Listed are 7 crystals of space group P6/mmm with their heat capacity at 300 K and Poisson's ratio, as calculated in UPET with PET-OMAD-S.

```
crystal,isobaric heat capacity at 300 K (J/(K·mol of atoms)),Poisson's ratio
ScB2,16.49,0.120
HfB2,16.86,0.148
MgB2,16.00,0.185
Hf3AlB8,16.57,0.190
HfTa3B8,16.83,0.206
YCo3B2,20.85,0.275
CaPd5,24.19,0.307
```

On the whole, a higher Poisson's ratio went with a higher heat capacity at 300 K in this table. Hf3AlB8 and HfB2 did not fit the tendency. Hf3AlB8 had the higher Poisson's ratio, 0.190 against 0.148, and still the lower heat capacity at 300 K, 16.57 J/(K·mol of atoms) against 16.86 J/(K·mol of atoms). A mean heat capacity at 300 K of 16.75 J/(K·mol of atoms) was found for the 3 crystals that contain hafnium, and of 19.38 J/(K·mol of atoms) for the others.